For 10 films with (001) faces, we calculated band gap, electron affinity and ionisation energy with HISS in the unnamed plane-wave code. The results are in the table. The relaxed structures come from HSE06.

```
crystal         crystal structure    film  band gap (eV)  electron affinity (eV)  ionisation energy (eV)
Bi2SO2(001)                  Pnnm   7.6 Å           2.76                   2.911                     5.7
GeN2(001)                    Pa-3  11.7 Å           2.96                   2.889                     5.9
BaTiS4(001)                  C2/c   5.6 Å           3.03                   3.031                     6.1
Ag2SeO4(001)                 Fddd  12.5 Å           3.47                   4.607                     8.1
Ca2PN3(001)                  Cmce   5.6 Å           3.63                   1.405                     5.0
GaBiO3(001)                  Pcca   5.0 Å           4.26                   2.179                     6.4
Ba2CuP2O8(001)               C2/m  19.8 Å           4.68                   2.693                     7.4
ScVO4(001)                 I4_1/a   5.3 Å           5.47                   4.209                     9.7
BaMoO4(001)                I4_1/a  12.6 Å           6.35                   2.331                     8.7
SrGeF6(001)                 Fm-3m  12.6 Å           9.36                   2.033                    11.4
```

Of all crystals here, SrGeF6(001) has the largest band gap (9.36 eV) and Bi2SO2(001) the smallest band gap (2.76 eV). The band gap and the ionisation energy mostly go together: a larger band gap usually means a higher ionisation energy. The trend fails for Ca2PN3(001) and GeN2(001). Ca2PN3(001) has the larger band gap of the two, 3.63 eV against 2.96 eV. Still, its ionisation energy is lower, at 5.0 eV against 5.9 eV.